**Table of Fermi velocity and density of states near the Fermi level for crystals of two elements**

Calculated Fermi velocity and density of states near the Fermi level of 10 crystals of two elements (revPBE, FLEUR). Before these calculations, each structure was relaxed with PBEsol. The mean atomic mass is not calculated but follows from the formula.

| crystal | structure | mean Fermi velocity (×10⁵ m/s) | DOS within 0.2 eV of the Fermi level (states/eV per atom) | mean atomic mass (u) |
|---|---|---|---|---|
| AlCo | CsCl type | 2.89 | 0.4 | 43.0 |
| NbP | WC type | 3.16 | 0.3 | 61.9 |
| VNi2 | Immm | 3.48 | 0.9 | 56.1 |
| HfN | wurtzite | 4.30 | 0.7 | 96.2 |
| LaZn | CsCl type | 4.39 | 1.0 | 102.1 |
| LaHg2 | P6/mmm | 5.49 | 0.7 | 180.0 |
| BaSi2 | P6/mmm | 5.66 | 0.6 | 64.5 |
| RhRu | R-3m | 6.24 | 1.0 | 102.0 |
| HfRu | CsCl type | 7.36 | 0.2 | 139.8 |
| In2Sn | C2/m | 11.71 | 0.5 | 116.1 |

Crystals with a higher mean atomic mass mostly have a higher Fermi velocity. Compared with BaSi2, LaZn has the higher mean atomic mass (102.1 u against 64.5 u), yet its Fermi velocity of 4.39 ×10⁵ m/s is lower than the 5.66 ×10⁵ m/s of BaSi2. LaHg2 and RhRu also depart from the tendency: the mean atomic mass of LaHg2 is higher (180.0 u against 102.0 u), but its Fermi velocity is lower (5.49 ×10⁵ m/s against 6.24 ×10⁵ m/s). In2Sn has the highest Fermi velocity (11.71 ×10⁵ m/s), AlCo the lowest Fermi velocity (2.89 ×10⁵ m/s).